The table holds calculated band gaps. It covers 8 crystals of space group P1. The calculations used r2SCAN in VASP. The crystal structures were relaxed beforehand with a different method, PBE. Mean atomic mass comes from the chemical formula alone, not from the calculations.

| crystal | mean atomic mass (u) | band gap (eV) |
|---|---|---|
| NbVZnCdO7 | 39.4 | 3.2 |
| Si8GeSnC10 | 26.8 | 1.7 |
| Mg4Si2GeSnN8 | 28.5 | 3.1 |
| SnPbTeSe | 133.1 | 0.2 |
| Al5Sb3AsP | 60.6 | 1.5 |
| ZnAl2P2I2 | 62.2 | 1.2 |
| BiSbAsPO10 | 42.6 | 1.6 |
| Zn4Si2GeSnN8 | 38.8 | 2.3 |

As a rule, the mean atomic mass is lower where the band gap is larger. The rule is not strict. Compare NbVZnCdO7 and Si8GeSnC10. The band gap of NbVZnCdO7 is larger: 3.2 eV against 1.7 eV. But its mean atomic mass is higher: 39.4 u against 26.8 u. Of all entries, NbVZnCdO7 has the largest band gap: 3.2 eV. At the other end is SnPbTeSe, with 0.2 eV.

Not every crystal here has been made. Calculations of this kind cannot tell which ones can be.